Films that contain nickel: work function and density of states near the Fermi level

Below are the work function and density of states near the Fermi level for 11 films that contain nickel. I computed every value with BLYP in SIESTA. Geometries: relaxed earlier with PBE, then kept fixed for these calculations.

| crystal | crystal structure | film | work function (eV) | DOS within 0.2 eV of the Fermi level (states/eV per atom) |
|---|---|---|---|---|
| ZnAl2Ni(100) | P2_1/m | 18.6 Å | 3.40 | 0.38 |
| Al2NiCu(010) | Cm | 5.8 Å | 3.54 | 0.47 |
| TiNiSiGe(100) | Pmn2_1 | 5.8 Å | 3.92 | 0.77 |
| Ni2Pd(100) | Immm | 4.0 Å | 3.94 | 1.68 |
| Co2NiSi6(100) | Immm | 3.8 Å | 4.17 | 0.52 |
| Al3NiCuIr(110) | P4mm | 6.3 Å | 4.22 | 0.54 |
| NiRu(101) | P4/mmm | 8.5 Å | 4.52 | 1.49 |
| FeNi3(111) | Cu3Au type | 8.2 Å | 4.52 | 0.83 |
| Ni2PdPt(100) | – | 9 Å, Pd at the surface | 4.62 | 1.53 |
| FeCo2Ni2Ru(001) | – | 12 Å, Ru at the surface | 4.70 | 1.28 |
| NiPt(100) | – | 9 Å, Pt at the surface | 4.93 | 1.63 |

I get the smallest work function for ZnAl2Ni(100) (3.40 eV) and the largest work function for NiPt(100) (4.93 eV). Where the density of states near the Fermi level is higher, the work function is usually larger too. The rule is not strict.

Ni2Pd(100) and FeCo2Ni2Ru(001) do not fit the trend: density of states near the Fermi level 1.68 states/eV per atom against 1.28 states/eV per atom, yet work function 3.94 eV against 4.70 eV, so the work function of Ni2Pd(100) is smaller. The same kind of break shows up for TiNiSiGe(100) and Co2NiSi6(100). With 0.77 states/eV per atom, TiNiSiGe(100) has a higher density of states near the Fermi level than Co2NiSi6(100) with 0.52 states/eV per atom, but TiNiSiGe(100) ends up with the smaller work function, 3.92 eV versus 4.17 eV. Averaged over the 3 crystals that contain aluminium, the work function is 3.72 eV. For the rest it is 4.42 eV.